## Density of states near the Fermi level and defect formation energy of point defects in crystals that contain sulfur, computed values

The table below lists the density of states near the Fermi level and defect formation energy of 9 point defects in crystals that contain sulfur, all calculated with PBE+D3(BJ) in GPAW.

```
crystal,crystal structure,defect,DOS within 0.4 eV of the Fermi level (states/eV per atom),defect formation energy (eV)
NbWSeS3,P3m1,"Se-on-W antisite, cell of 24 atoms",0.505,4.980
TaS2,R-3m,"O interstitial, cell of 25 atoms",0.414,0.296
Pt5Se6S4,Cm,"Pt vacancy (site 4 of 5), cell of 29 atoms",0.332,2.856
Ta2W2SeS7,P3m1,"Se-on-S antisite (site 3 of 7), cell of 36 atoms",0.325,0.620
TiMoSe3S,P3m1,"Ti vacancy (next to 6 Se), cell of 35 atoms",0.303,4.830
TaW3SeS7,P3m1,"W vacancy (site 2 of 3), cell of 35 atoms",0.276,5.910
NbMo3SeS7,P3m1,"S vacancy (site 3 of 7), cell of 35 atoms",0.252,3.409
TaWSe2S2,P3m1,"Se-on-Ta antisite, cell of 24 atoms",0.185,4.513
Hf4Te3Se3S2,P3m1,"Hf vacancy (site 4 of 4), cell of 35 atoms",0.178,4.726
```

Of all the crystals in the table, the W vacancy in TaW3SeS7 shows the highest defect formation energy (5.910 eV) and the O interstitial in TaS2 the lowest (0.296 eV). The defect formation energy and the density of states near the Fermi level show no clear relation to each other in this table.

All defects considered here are neutral, with energies given for atoms exchanged with the pure elements.